### Tabulated density of states near the Fermi level and formation energy for crystals of four elements

The following table gives the calculated density of states near the Fermi level and formation energy of 19 crystals of four elements. The calculations were carried out with PBEsol in VASP.

| crystal | structure | DOS within 0.2 eV of the Fermi level (states/eV per atom) | formation energy (eV/atom) |
|---|---|---|---|
| Sr2VMnO6 | P4/mmm | 0.205 | -2.6601 |
| Zr2Hf2TiN5 | R-3m | 0.364 | -1.9564 |
| ZrHfCN | P2/m | 0.252 | -1.5300 |
| LaNiPS | P4/nmm | 0.671 | -1.1940 |
| YAgPt2O4 | I4/mmm | 0.734 | -1.1643 |
| Li2TiPbSe4 | Pmm2 | 0.240 | -0.9231 |
| TiAlNiRh | P4mm | 0.855 | -0.7257 |
| Ti2Ta2Nb2C3 | C2/m | 0.466 | -0.6310 |
| Zr6SiSnB | P-6 | 0.719 | -0.6015 |
| Zr2HfTaSi4 | Pmm2 | 0.479 | -0.5148 |
| Hf2TaMoSi4 | Pmm2 | 0.434 | -0.3866 |
| BeGeAsP | R3m | 0.083 | -0.1391 |
| Al2Cu2Au3Sn2 | P3m1 | 0.318 | -0.1385 |
| GaIn3Sb2P2 | R3m | 0.038 | -0.1230 |
| CuAg4PdSn2 | Pm | 0.303 | -0.1051 |
| ZnCoGe2S4 | P4/mmm | 0.511 | 0.0494 |
| Zn5AlAgSn | R3m | 0.316 | 0.0914 |
| InNiAg2Au | R3m | 0.433 | 0.0935 |
| AlInTeC | R3m | 0.269 | 0.3431 |

The highest density of states near the Fermi level in the table is found for TiAlNiRh (0.855 states/eV per atom), and the lowest density of states near the Fermi level for GaIn3Sb2P2 (0.038 states/eV per atom). The formation energy and the density of states near the Fermi level do not appear to be related in any clear way for the crystals listed here. A mean density of states near the Fermi level of 0.653 states/eV per atom is obtained for the 3 crystals that contain nickel, as compared with 0.358 states/eV per atom for the others.